Below you find the band gap, mean nearest-neighbour distance and density of 11 crystals that contain selenium. None of these values were measured. They were calculated with LDA in CP2K.

| crystal | structure | band gap (eV) | mean nearest-neighbour distance (Å) | density (g/cm³) |
|---|---|---|---|---|
| Ge2Pb3Se5 | R-3m | 0.0 | 2.8708 | 7.86 |
| Ga2Se3 | R-3m | 0.0 | 2.5295 | 6.10 |
| GaCuSe2 | P6_3/mmc | 0.0 | 2.3155 | 5.50 |
| CdSe3N | C2/m | 0.0 | 2.0500 | 5.79 |
| Ti3SnSe8 | P-3m1 | 0.0 | 2.5451 | 5.72 |
| Hg5Se2S3 | I-4m2 | 0.0 | 2.5602 | 8.00 |
| Cu2HgSnSe4 | I-42m | 0.0 | 2.4329 | 6.71 |
| Pb7Bi4Se13 | C2/m | 0.3 | 2.8610 | 8.31 |
| Zn3HgSe2S2 | P3m1 | 0.6 | 2.3644 | 5.93 |
| GaSe | R3m | 0.7 | 2.4281 | 5.21 |
| MgPbSeS | R3m | 0.7 | 2.7447 | 6.36 |

Which crystal has the largest mean nearest-neighbour distance? The answer is Ge2Pb3Se5, with 2.8708 Å. The smallest mean nearest-neighbour distance is found for CdSe3N, with 2.0500 Å. A pattern appears when we sort by density. As the density becomes higher, the mean nearest-neighbour distance mostly becomes larger. Some crystals may break the pattern. Here is one exception. The density of CdSe3N is 5.79 g/cm³, and that of GaSe is 5.21 g/cm³. So CdSe3N has the higher density. But the mean nearest-neighbour distance of CdSe3N is smaller: 2.0500 Å, compared with 2.4281 Å for GaSe. The density hardly differs between CdSe3N (5.79 g/cm³) and Ti3SnSe8 (5.72 g/cm³). The mean nearest-neighbour distance differs clearly: 2.0500 Å for CdSe3N, 2.5451 Å for Ti3SnSe8.